For 12 point defects in crystals that contain titanium, the substitution energy and maximum gap near the Fermi level were computed with GPAW using PBEsol. The values are collected in the table below.

| crystal | crystal structure | defect | substitution energy (eV) | max. gap near the Fermi level (eV) |
|---|---|---|---|---|
| Zr2HfTiO8 | P-42m | Y-doped, cell of 24 atoms | 2.1 | 3.4 |
| Ba2HfTiO6 | Fm-3m | K-doped, cell of 40 atoms | 4.2 | 2.5 |
| TiO2 | P4_2/mnm | N-doped, −1.2% biaxial strain in the (001) plane, cell of 24 atoms | 5.0 | 1.3 |
| TiSiC2 | P3m1 | Ta-doped, cell of 48 atoms | 0.8 | 0.5 |
| ZrTi3O8 | Cm | N-doped, cell of 36 atoms | 5.0 | 1.3 |
| Ti4Pt4SiGe3 | Amm2 | Hf-doped, cell of 24 atoms | -0.1 | 0.9 |
| SrTiO3 | I4/mcm | Ni-doped, cell of 40 atoms | 8.0 | 0.5 |
| BaSrTi2O6 | Cm | Fe-doped, cell of 30 atoms | 6.4 | 0.5 |
| MgTiIn2N4 | P-6m2 | Cd-doped, cell of 32 atoms | 1.5 | 0.4 |
| La2Ti2O7 | Fd-3m | Al-doped, cell of 44 atoms | 3.3 | 3.0 |
| TiNiSn | half-Heusler | Nb-doped, cell of 24 atoms | 0.9 | 0.5 |
| LaTiNO2 | I2_12_12_1 | Y-doped, cell of 30 atoms | 0.2 | 1.5 |

- The largest maximum gap near the Fermi level in the table, 3.4 eV, belongs to Y-doped Zr2HfTiO8, whereas Cd-doped MgTiIn2N4 has the smallest, 0.4 eV.
- No clear relation between substitution energy and maximum gap near the Fermi level emerges from this table.
- Taken together, the 8 crystals that contain oxygen reach a mean maximum gap near the Fermi level of 1.8 eV. For the remaining crystals the mean is 0.6 eV.